For each of 7 crystals of space group I4/mmm, the density of states near the Fermi level and lattice parameter a were calculated with TPSS, using VASP 6.6.1, and are entered in the table.

<table>
<tr><th>crystal</th><th>DOS within 0.2 eV of the Fermi level (states/eV per atom)</th><th>a (Å)</th></tr>
<tr><td>Zr2Cd</td><td>0.872</td><td>3.0692</td></tr>
<tr><td>Ti2Cd</td><td>0.694</td><td>2.8463</td></tr>
<tr><td>SrCo2P2</td><td>0.627</td><td>3.7641</td></tr>
<tr><td>CaFe2As2</td><td>0.487</td><td>3.9552</td></tr>
<tr><td>CaRu2Ge2</td><td>0.474</td><td>4.2590</td></tr>
<tr><td>HfCo2Si2</td><td>0.466</td><td>3.6974</td></tr>
<tr><td>CaRu2As2</td><td>0.306</td><td>4.1866</td></tr>
</table>

Where the lattice parameter a is larger, the density of states near the Fermi level tends to be lower. Against the trend, CaFe2As2 has a density of states near the Fermi level of 0.487 states/eV per atom, higher than the 0.466 states/eV per atom of HfCo2Si2, even though its lattice parameter a of 3.9552 Å is larger than the 3.6974 Å of HfCo2Si2. Taking only the 3 crystals that contain calcium gives a mean density of states near the Fermi level of 0.422 states/eV per atom. All other entries give 0.665 states/eV per atom.